# Maximum shift of a host atom and outward shift of the neighbours across germanium vacancies in crystals that contain germanium

Using LAMMPS with Tersoff, the maximum shift of a host atom and outward shift of the neighbours were calculated for 21 germanium vacancies in crystals that contain germanium, and the results are collected below.

| crystal | crystal structure | defect | max. shift of a host atom (Å) | mean outward shift of neighbours (Å) |
|---|---|---|---|---|
| SiGe2 | F222 | Ge vacancy (next to 4 Si), −1% biaxial strain in the (110) plane, cell of 29 atoms | 0.594 | -0.48 |
| Si7Ge3 | Imm2 | Ge vacancy (site 1 of 2), cell of 29 atoms | 0.590 | -0.16 |
| Si9Ge | I-4m2 | Ge vacancy, cell of 49 atoms | 0.577 | -0.47 |
| Si11Ge3 | Cm | Ge vacancy (site 3 of 3), cell of 55 atoms | 0.232 | 0.20 |
| Si7Ge | Pm | Ge vacancy, cell of 31 atoms | 0.221 | 0.19 |
| SiGe | C2/c | Ge vacancy, cell of 63 atoms | 0.216 | 0.17 |
| SiGe4 | I-4m2 | Ge vacancy (site 1 of 5), cell of 49 atoms | 0.208 | 0.21 |
| Si3Ge5 | Cm | Ge vacancy (site 4 of 5), cell of 31 atoms | 0.208 | 0.14 |
| Si5Ge3 | C2/c | Ge vacancy (next to 1 Ge and 3 Si), cell of 31 atoms | 0.207 | 0.18 |
| Si3Ge2 | R3m | Ge vacancy (site 3 of 4), cell of 29 atoms | 0.204 | 0.19 |
| Si3Ge | P-4m2 | Ge vacancy, cell of 63 atoms | 0.191 | 0.19 |
| Si5Ge | P3m1 | Ge vacancy (site 2 of 2), cell of 47 atoms | 0.175 | 0.13 |
| SiGe6 | R-3m | Ge vacancy (site 6 of 6), cell of 55 atoms | 0.163 | 0.10 |
| Si13Ge3 | R3m | Ge vacancy (site 3 of 3), cell of 31 atoms | 0.155 | 0.14 |
| Si5Ge7 | P3m1 | Ge vacancy (site 5 of 7), cell of 47 atoms | 0.152 | 0.08 |
| SiGe3 | P-6m2 | Ge vacancy (next to 1 Ge and 3 Si), cell of 31 atoms | 0.148 | 0.15 |
| Si2Ge | P3m1 | Ge vacancy (next to 4 Ge), cell of 47 atoms | 0.136 | 0.06 |
| SiGe15 | P3m1 | Ge vacancy (site 10 of 15), cell of 47 atoms | 0.133 | 0.13 |
| SiGe7 | Cmm2 | Ge vacancy (site 4 of 5), cell of 31 atoms | 0.120 | 0.10 |
| Ge | P6_3/mmc | Ge vacancy (site 2 of 2), cell of 71 atoms | 0.116 | 0.11 |
| SiGe11 | Cm | Ge vacancy (site 7 of 11), cell of 23 atoms | 0.116 | 0.09 |

Within this set, the outward shift of the neighbours shows no consistent dependence on the maximum shift of a host atom.